Shear modulus, Debye temperature, longitudinal speed of sound and bulk modulus of crystals that contain selenium: Calculated Values

The shear modulus, Debye temperature, longitudinal speed of sound and bulk modulus of 13 crystals that contain selenium were computed in tblite at the GFN1-xTB level and are listed here.

\begin{tabular}{lrrrrr}
\hline
crystal & structure & shear modulus (GPa) & elastic Debye temperature (K) & longitudinal speed of sound (km/s) & bulk modulus (GPa) \\
\hline
WSe2 & Pa-3 & 57.50 & 304.6 & 6.195 & 300 \\
BeSe & wurtzite & 69.37 & 513.2 & 6.500 & 89 \\
Be6Te5Se & Cm & 59.53 & 407.7 & 5.671 & 86 \\
LiW6Se8 & R-3 & 23.75 & 192.3 & 3.075 & 61 \\
ZrSe2 & I4\_1/amd & 25.93 & 247.1 & 3.905 & 46 \\
CdPb5Se6 & C2/m & 28.41 & 202.3 & 3.116 & 46 \\
Mo6SbSe8 & R-3 & 29.26 & 246.0 & 3.746 & 59 \\
Be4Te3Se & P-4m2 & 59.63 & 413.6 & 5.720 & 86 \\
Zr3HfSe7S & C2 & 21.71 & 221.7 & 3.529 & 40 \\
HfW3Se8 & P1 & 24.00 & 195.0 & 2.822 & 42 \\
Nb2Mo2Se3S3 & Pm & 39.78 & 310.9 & 4.259 & 65 \\
Nb2Mo2Se5S & Pm & 39.64 & 293.4 & 4.071 & 65 \\
Be6TeSe5 & Cm & 66.38 & 484.1 & 6.249 & 87 \\
\hline
\end{tabular}

WSe2 has the highest bulk modulus, 300 GPa, while Zr3HfSe7S has the lowest, 40 GPa. Where the longitudinal speed of sound is higher, the bulk modulus is usually higher too. The tendency fails for ZrSe2 and LiW6Se8. Although ZrSe2 has the higher longitudinal speed of sound, 3.905 km/s against 3.075 km/s, its bulk modulus of 46 GPa is lower than the 61 GPa of LiW6Se8. For WSe2, the longitudinal speed of sound is 6.195 km/s and the bulk modulus 300 GPa. For Be6TeSe5, these are 6.249 km/s and 87 GPa, close in the first but not in the second. A mean bulk modulus of 134 GPa holds for the 3 crystals that contain tungsten. The remaining ones average 67 GPa.